### Table of lattice parameter b and volume per atom for crystals of space group P-1 that contain chlorine

For 10 crystals of space group P-1 that contain chlorine, lattice parameter b and volume per atom as calculated with MACE-MPA-0+D3(BJ) using MACE 0.3.16. Unlike the other columns, mean atomic mass follows directly from the formula.

| crystal | b (Å) | mean atomic mass (u) | volume per atom (Å³) |
|---|---|---|---|
| Re3S4Cl | 6.42 | 90.3 | 20.0 |
| Cd3Br4Cl2 | 6.84 | 80.9 | 27.6 |
| SbI3Cl8 | 7.23 | 65.5 | 32.9 |
| ZrHfCl8 | 7.47 | 55.3 | 28.1 |
| Mg2ZnCdCl8 | 7.33 | 42.5 | 22.4 |
| ZrTiCl8 | 7.44 | 42.3 | 27.1 |
| Mg2BrCl3 | 7.08 | 39.1 | 23.4 |
| TeH5C9ClO | 9.30 | 17.2 | 12.6 |
| H5SeC9ClO | 8.95 | 14.3 | 12.0 |
| H5C9SClO | 8.87 | 11.6 | 11.8 |

Lattice parameter b tends to fall as mean atomic mass rises in this table. For ZrHfCl8 the mean atomic mass is higher than for Mg2BrCl3 (55.3 u, 39.1 u), but the lattice parameter b is larger (7.47 Å, 7.08 Å).

Averaged over the 3 crystals that contain carbon, lattice parameter b is 9.04 Å. The remaining crystals average 7.12 Å. Lattice parameter b is largest for TeH5C9ClO (9.30 Å) and smallest for Re3S4Cl (6.42 Å).